### Elastic constant C33, elastic constant C11, elastic constant C44 and Young's modulus across crystals of three elements

I calculated the elastic constant C33, elastic constant C11, elastic constant C44 and Young's modulus for 11 crystals of three elements with MACE-MPA-0, using MACE 0.3.16, and put the results in the table below.

| crystal | structure | C33 (GPa) | C11 (GPa) | C44 (GPa) | Young's modulus (GPa) |
|---|---|---|---|---|---|
| Y2InTl5 | I4/mmm | 71 | 85.58 | 29.46 | 59.84 |
| In5P3N2 | R3m | 151 | 121.75 | 24.28 | 80.40 |
| ZrSiC2 | P6_3mc | 221 | 202.82 | 23.29 | 95.86 |
| VCoN2 | R-3m | 286 | 243.90 | 59.36 | 112.21 |
| NbAl5Rh4 | P4/mmm | 263 | 293.56 | 116.64 | 236.47 |
| Fe2Ni3Pt | P4/mmm | 283 | 323.93 | 110.20 | 207.92 |
| CoNi2Cu | R3m | 345 | 337.73 | 69.89 | 222.19 |
| HfVN2 | P4/mmm | 406 | 406.61 | 82.78 | 276.99 |
| ScAlN2 | R-3m | 470 | 427.63 | 126.10 | 336.17 |
| NbMoC | P4/nmm | 411 | 471.68 | 116.78 | 338.61 |
| NbVC | P4/nmm | 502 | 472.28 | 122.71 | 373.05 |

At the top end for elastic constant C44 is ScAlN2 with 126.10 GPa. At the bottom is ZrSiC2 with 23.29 GPa. There is a general tendency for the elastic constant C44 to be higher where the Young's modulus is higher, with some exceptions. ZrSiC2 and Y2InTl5 go against it. The Young's modulus of ZrSiC2 is higher than that of Y2InTl5 (95.86 GPa and 59.84 GPa), but the elastic constant C44 of ZrSiC2 is lower: 23.29 GPa compared with 29.46 GPa.